**Table of maximum gap near the Fermi level and maximum atomic spin moment for point defects in crystals that contain nitrogen**

The maximum gap near the Fermi level and maximum atomic spin moment of 9 point defects in crystals that contain nitrogen are given below. These values come from calculations with PBE in GPAW 26.7.0. The geometries used here come from an earlier relaxation with PBEsol.

| crystal | crystal structure | defect | max. gap near the Fermi level (eV) | max. spin moment of an atom (μB) |
|---|---|---|---|---|
| GaInN2 | P3m1 | In vacancy (site 1 of 2), +2.4% biaxial strain in the (0001) plane, cell of 31 atoms | 0.2 | 0.245 |
| Ga3InN4 | P3m1 | Fe-doped, cell of 32 atoms | 0.3 | 3.658 |
| Al2GaInN4 | Pm | In vacancy, cell of 31 atoms | 1.3 | 0.234 |
| Si2GeN4 | Cc | Bi-doped, cell of 28 atoms | 1.4 | 0.131 |
| AlGa2N3 | Cm | Ga vacancy (site 4 of 4), cell of 23 atoms | 1.6 | 0.260 |
| BaSi6N8 | Imm2 | 12.5% C | 2.0 | 0.215 |
| GaAlN2 | Cm | Ga vacancy (site 2 of 3), cell of 35 atoms | 2.2 | 0.222 |
| Al5GaN6 | P31m | 16.7% C | 3.4 | 0.178 |
| BN | – | O-doped, sheet, cell of 32 atoms | 4.5 | 0.035 |

A tendency appears when we sort by the maximum atomic spin moment. As the maximum atomic spin moment becomes larger, the maximum gap near the Fermi level mostly becomes smaller. The Ga vacancy in GaAlN2 and Bi-doped Si2GeN4 run against this tendency. Although the Ga vacancy in GaAlN2 has the larger maximum atomic spin moment (0.222 μB, compared with 0.131 μB for Bi-doped Si2GeN4), its maximum gap near the Fermi level of 2.2 eV is larger than the 1.4 eV of Bi-doped Si2GeN4. We now average the maximum atomic spin moment over two groups. For the 3 crystals that contain indium, the mean is 1.379 μB. For all others it is 0.173 μB. Look at the column for the maximum atomic spin moment. Its largest entry, 3.658 μB, is that of Fe-doped Ga3InN4. Its smallest entry, 0.035 μB, is that of O-doped BN.